# Computed mean nearest-neighbour distance and band gap of films that contain oxygen

Let's look at 13 films that contain oxygen. We use the unnamed code with PBE to calculate their mean nearest-neighbour distance and band gap, and the table sums them up.

| crystal | crystal structure | film | mean nearest-neighbour distance (Å) | band gap (eV) |
|---|---|---|---|---|
| Mg2SnO4(100) | Pbam | 10.4 Å | 2.016 | 1.8 |
| HfTiO4(001) | P2/c | 10.3 Å | 1.947 | 2.3 |
| NaLaNi2O4(010) | Amm2 | 7.3 Å | 1.968 | 0.0 |
| MgZnCd2S2O2(110) | Amm2 | 8.7 Å | 2.091 | 1.3 |
| Rh2O3(0001) | R-3c | 18.7 Å | 2.019 | 0.5 |
| Zn6Cd2S7O(11-20) | – | 8 Å, O at the surface | 2.235 | 1.9 |
| RuBiO3(11-20) | R3c | 11.6 Å | 2.074 | 0.0 |
| NaLaO2(110) | I4_1/amd | 5.1 Å | 2.266 | 1.1 |
| Mg2ZnO3(001) | Immm | 18.2 Å | 2.088 | 1.5 |
| SrCeO3(11-20) | P3m1 | 3.9 Å | 2.156 | 2.0 |
| TiTaO4(110) | I4_1md | 7.1 Å | 1.912 | 0.0 |
| Sc2TaNbO8(010) | Cmmm | 3.5 Å | 2.016 | 2.2 |
| AgReO4(001) | I4_1/a | 14.5 Å | 1.876 | 2.4 |

Of all these crystals, AgReO4(001) shows the smallest mean nearest-neighbour distance at 1.876 Å, while NaLaO2(110) reaches 2.266 Å, the largest mean nearest-neighbour distance here. If we plot mean nearest-neighbour distance against band gap for these crystals, we get no clear pattern.